# Computed mean nearest-neighbour distance, band gap and effective electron mass for crystals that contain gallium

For 13 crystals that contain gallium, we calculate the mean nearest-neighbour distance, band gap and effective electron mass with r2SCAN+D4, running the calculations in VASP 6.6.1, and collect the results in the table below. The mean atomic mass does not come from the calculations. It follows directly from the chemical formula.

| crystal | structure | mean nearest-neighbour distance (Å) | mean atomic mass (u) | band gap (eV) | electron mass (mₑ) |
|---|---|---|---|---|---|
| Al2Ga3P5 | R3m | 2.35 | 41.8 | 1.78 | 0.36 |
| GaBN2 | P-4m2 | 1.71 | 27.1 | 3.61 | 0.46 |
| GaSb | wurtzite | 2.64 | 95.7 | 0.43 | 0.12 |
| Al2GaInSb4 | P-4m2 | 2.68 | 90.7 | 0.81 | 0.13 |
| AlGa3SbAs3 | Amm2 | 2.47 | 72.8 | 0.70 | 0.11 |
| Ga2SeS | P6_3mc | 2.39 | 62.6 | 1.70 | 0.47 |
| GaSb | zinc blende | 2.64 | 95.7 | 0.49 | 0.03 |
| GaB7N8 | Imm2 | 1.48 | 16.1 | 1.59 | 0.63 |
| Al2Ga3As5 | R3m | 2.45 | 63.8 | 1.40 | 0.09 |
| GaB3N4 | Imm2 | 1.50 | 19.8 | 1.94 | 0.61 |
| GaInS2 | P6_3mc | 2.43 | 62.2 | 1.49 | 0.20 |
| GaAs | wurtzite | 2.44 | 72.3 | 1.03 | 0.06 |
| GaAlN2 | P3m1 | 1.90 | 31.2 | 3.45 | 0.25 |

Crystals with a higher mean atomic mass mostly have a smaller band gap. With a mean atomic mass of 31.2 u, GaAlN2 outranks GaB7N8 at 16.1 u. Its band gap, however, comes out larger: 3.45 eV for GaAlN2 against 1.59 eV for GaB7N8. Among the crystals, 4 contain nitrogen. Their mean band gap is 2.65 eV, against 1.09 eV for all the others.